For 8 crystals that contain calcium, the table gives elastic constant C12 and formation energy. The values come from LDA calculations run in the unnamed code.

```
crystal    structure  C12 (GPa)  formation energy (eV/atom)
Ca2TiRuO6     P4/mmm      185.3                      -2.792
CaCoNiSi2      I-4m2       65.4                      -0.717
CaWO4         I4_1/a       86.9                      -2.966
CaTi2PbO6     P4/mmm      124.2                      -3.044
CaHfNi2C2      P-4m2       78.7                      -0.321
CaCoNiSn2      I-4m2       55.5                      -0.319
CaMoO4        I4_1/a       81.0                      -2.853
SrCaSn2O6     P4/mmm       91.8                      -2.471
```

The elastic constant C12 is highest for Ca2TiRuO6 and lowest for CaCoNiSn2, at 185.3 GPa and 55.5 GPa respectively. As a rule, the entries with a higher formation energy are those with a lower elastic constant C12. Ca2TiRuO6 and CaWO4 go against this: Ca2TiRuO6 has the higher formation energy of the two (-2.792 eV/atom against -2.966 eV/atom), yet its elastic constant C12 is higher, 185.3 GPa against 86.9 GPa.